# Calculated outward shift of the neighbours and density of states near the Fermi level of point defects in crystals that contain copper

The table lists the calculated outward shift of the neighbours and density of states near the Fermi level of 10 point defects in crystals that contain copper, obtained with PBEsol in Quantum ESPRESSO.

```json
[
  {"crystal": "Al2Cu", "crystal structure": "antifluorite", "defect": "Al-on-Cu antisite, cell of 24 atoms", "mean outward shift of neighbours (Å)": 0.13, "DOS within 0.4 eV of the Fermi level (states/eV per atom)": 0.27},
  {"crystal": "Al2CuRh", "crystal structure": "Pmm2", "defect": "Rh-on-Al antisite (next to 6 Cu and 2 Rh), cell of 24 atoms", "mean outward shift of neighbours (Å)": 0.11, "DOS within 0.4 eV of the Fermi level (states/eV per atom)": 0.36},
  {"crystal": "Cu3Au5", "crystal structure": "I4/mmm", "defect": "Au-on-Cu antisite (next to 8 Au and 4 Cu), cell of 32 atoms", "mean outward shift of neighbours (Å)": 0.05, "DOS within 0.4 eV of the Fermi level (states/eV per atom)": 0.29},
  {"crystal": "Hf2Cu", "crystal structure": "I4/mmm", "defect": "Hf-on-Cu antisite, cell of 27 atoms", "mean outward shift of neighbours (Å)": 0.03, "DOS within 0.4 eV of the Fermi level (states/eV per atom)": 0.80},
  {"crystal": "CuW", "crystal structure": "P4/mmm", "defect": "Cu-on-W antisite, −3% biaxial strain in the (001) plane, cell of 32 atoms", "mean outward shift of neighbours (Å)": -0.01, "DOS within 0.4 eV of the Fermi level (states/eV per atom)": 0.61},
  {"crystal": "CuSe2", "crystal structure": "Pnnm", "defect": "Cu vacancy, cell of 23 atoms", "mean outward shift of neighbours (Å)": -0.02, "DOS within 0.4 eV of the Fermi level (states/eV per atom)": 0.49},
  {"crystal": "Cu3Au", "crystal structure": "P-6m2", "defect": "Au vacancy, cell of 35 atoms", "mean outward shift of neighbours (Å)": -0.05, "DOS within 0.4 eV of the Fermi level (states/eV per atom)": 0.31},
  {"crystal": "AlCuRu", "crystal structure": "Fmmm", "defect": "Cu vacancy, cell of 23 atoms", "mean outward shift of neighbours (Å)": -0.08, "DOS within 0.4 eV of the Fermi level (states/eV per atom)": 0.62},
  {"crystal": "CuO", "crystal structure": "P4_2/mmc", "defect": "O vacancy, cell of 31 atoms", "mean outward shift of neighbours (Å)": -0.17, "DOS within 0.4 eV of the Fermi level (states/eV per atom)": 0.57},
  {"crystal": "Al5Cu4Ir", "crystal structure": "P4/m", "defect": "Al vacancy (8-fold site), cell of 29 atoms", "mean outward shift of neighbours (Å)": -0.22, "DOS within 0.4 eV of the Fermi level (states/eV per atom)": 0.27}
]
```

Across the table, the density of states near the Fermi level gives no clear indication of the outward shift of the neighbours.